For 11 films that contain tungsten, the mean nearest-neighbour distance, density of states near the Fermi level, surface energy and work function were calculated with PBEsol in the unnamed plane-wave code, and the results are collected in the table.

```
crystal         crystal structure    film  mean nearest-neighbour distance (Å)  DOS within 0.2 eV of the Fermi level (states/eV per atom)  surface energy (J/m²)  work function (eV)
TiW(001)                   P2_1/m   5.1 Å                                 2.52                                                      1.947                    2.6               3.504
WMo2(001)                    Cmcm   8.9 Å                                 2.65                                                      0.904                    3.3               4.790
W2Mo(10-10)             CdI2 type   7.7 Å                                 2.57                                                      0.884                    3.8               4.477
TaWMoP3(11-20)               P3m1   6.5 Å                                 2.40                                                      0.878                    2.7               4.489
W6Mo(110)                    C2/m   8.6 Å                                 2.61                                                      0.783                    3.8               4.641
VW3(010)                     Cmmm   8.9 Å                                 2.63                                                      0.783                    3.5               4.876
W3Si5Ge(100)                 Fmm2   9.1 Å                                 2.52                                                      0.541                    2.4               4.445
TaNbVWO8(010)                Imm2  10.2 Å                                 1.92                                                      0.527                    1.1               4.193
W2Si3Ge(010)                 Cmmm  11.9 Å                                 2.57                                                      0.472                    2.4               4.456
WMoSi4(100)                  C2/m  11.7 Å                                 2.55                                                      0.412                    2.7               4.491
TaWN2(010)                     Cm   7.6 Å                                 1.98                                                      0.363                    1.6               3.992
```

Grouping the table shows a mean surface energy of 1.8 J/m² among the 3 crystals that contain tantalum and of 3.1 J/m² among the remainder. There is a tendency for a higher surface energy to go with a larger mean nearest-neighbour distance. One counterexample is TaWMoP3(11-20), whose surface energy of 2.7 J/m² is higher than that of W2Si3Ge(010) (2.4 J/m²), although its mean nearest-neighbour distance, 2.40 Å, is smaller than the 2.57 Å of W2Si3Ge(010).